## Calculated values: electron mean free path at 300 K, product of resistivity and mean free path and c-axis phonon-limited resistivity at 300 K of crystals of space group I-4m2

The following table gives calculated electron mean free path at 300 K, product of resistivity and mean free path and c-axis phonon-limited resistivity at 300 K for 7 crystals of space group I-4m2. The calculations used r2SCAN as implemented in the unnamed code.

```
crystal	electron mean free path at 300 K (nm)	resistivity × mean free path (×10⁻¹⁶ Ω m²)	c-axis phonon-limited resistivity at 300 K (μΩ cm)
InNiAu2	9.1	9.930	8.64
BaMgIn3	9.4	24.048	51.78
SrZnCuGe2	13.6	19.412	18.63
InAgAu2	11.5	10.844	11.11
InAu2Pd	10.1	9.096	8.03
BaMgAl3	10.5	22.649	43.22
BaMgGa3	6.7	19.719	50.86
```

- Of all entries, the largest product of resistivity and mean free path belongs to BaMgIn3 (24.048 ×10⁻¹⁶ Ω m²) and the smallest product of resistivity and mean free path to InAu2Pd (9.096 ×10⁻¹⁶ Ω m²).
- Where the c-axis phonon-limited resistivity at 300 K is higher, the product of resistivity and mean free path is usually larger too.
- Take BaMgGa3 and BaMgAl3. The c-axis phonon-limited resistivity at 300 K of BaMgGa3 is higher, 50.86 μΩ cm against 43.22 μΩ cm, but its product of resistivity and mean free path, 19.719 ×10⁻¹⁶ Ω m², is smaller than that of BaMgAl3, 22.649 ×10⁻¹⁶ Ω m².
- Replacing one element by the heavier members of its group does not change the product of resistivity and mean free path in a single direction: BaMgAl3 22.649 ×10⁻¹⁶ Ω m², BaMgGa3 19.719 ×10⁻¹⁶ Ω m², BaMgIn3 24.048 ×10⁻¹⁶ Ω m².